The table below lists the density, band gap and volume per atom of 7 crystals that contain sulfur, calculated with PBE in SIESTA. No calculation was needed for the mean atomic mass, which followed from the formula.

```json
[
  {"crystal": "SnPb6S7 (R-3m)", "density (g/cm³)": 6.933, "mean atomic mass (u)": 113.31, "band gap (eV)": 0.402, "volume per atom (Å³)": 27.14},
  {"crystal": "NbMoS3 (P2_1/m)", "density (g/cm³)": 5.430, "mean atomic mass (u)": 57.01, "band gap (eV)": 0.000, "volume per atom (Å³)": 17.43},
  {"crystal": "Ag2S (Pn-3m)", "density (g/cm³)": 4.988, "mean atomic mass (u)": 82.60, "band gap (eV)": 1.619, "volume per atom (Å³)": 27.50},
  {"crystal": "Zn2TeS (P-4m2)", "density (g/cm³)": 4.946, "mean atomic mass (u)": 72.60, "band gap (eV)": 1.113, "volume per atom (Å³)": 24.38},
  {"crystal": "AgS (zinc blende)", "density (g/cm³)": 4.908, "mean atomic mass (u)": 69.97, "band gap (eV)": 0.000, "volume per atom (Å³)": 23.67},
  {"crystal": "La2S3 (P-3m1)", "density (g/cm³)": 4.611, "mean atomic mass (u)": 74.80, "band gap (eV)": 2.143, "volume per atom (Å³)": 26.94},
  {"crystal": "NaS (NiAs type)", "density (g/cm³)": 2.192, "mean atomic mass (u)": 27.52, "band gap (eV)": 0.000, "volume per atom (Å³)": 20.85}
]
```

As a rule, where the band gap was larger, the volume per atom was larger too. The trend did not hold for Zn2TeS compared with SnPb6S7. Although Zn2TeS had the larger band gap (1.113 eV versus 0.402 eV), its volume per atom (24.38 Å³) was smaller than that of SnPb6S7 (27.14 Å³).